## Table of maximum atomic spin moment and work function for films that contain iron

This table collects calculated maximum atomic spin moment and work function for 12 films that contain iron. The method throughout is r2SCAN, and the program is the unnamed code. The crystal structures were relaxed beforehand with PBEsol, a different method from the one used for the values here.

| crystal | crystal structure | film | max. spin moment of an atom (μB) | work function (eV) |
|---|---|---|---|---|
| Mg3Fe3Cl2F10(100) | – | 10 Å, Cl at the surface | 3.5 | 5.93 |
| FeNi3(111) | Cu3Au type | 4.0 Å | 3.2 | 5.03 |
| Fe3Pt(111) | Cu3Au type | 10.6 Å | 3.1 | 5.00 |
| Fe2Co(010) | Fmmm | 9.9 Å | 3.0 | 4.94 |
| FeCo(110) | CsCl type | 4.0 Å | 3.0 | 4.75 |
| FeNi(110) | P4/mmm | 8.7 Å | 3.2 | 4.61 |
| Fe3Sn(0001) | P6_3/mmc | 6.4 Å | 2.8 | 4.56 |
| FeCo5(11-20) | P-6m2 | 4.9 Å | 3.1 | 4.50 |
| MnFeSeS(11-20) | R3m | 5.2 Å | 3.7 | 4.32 |
| FeSn(10-10) | P6/mmm | 16.5 Å | 2.6 | 4.29 |
| MnFe2(10-10) | P-3m1 | 6.8 Å | 3.6 | 4.04 |
| FeNiB(010) | Ima2 | 5.0 Å | 2.8 | 3.83 |

Among these crystals the maximum atomic spin moment is largest for MnFeSeS(11-20) and smallest for FeSn(10-10), with values of 3.7 μB and 2.6 μB. No clear connection between the work function and the maximum atomic spin moment can be seen in these data. Although the work function of MnFeSeS(11-20) (4.32 eV) is close to that of FeSn(10-10) (4.29 eV), their maximum atomic spin moments are well apart, at 3.7 μB and 2.6 μB.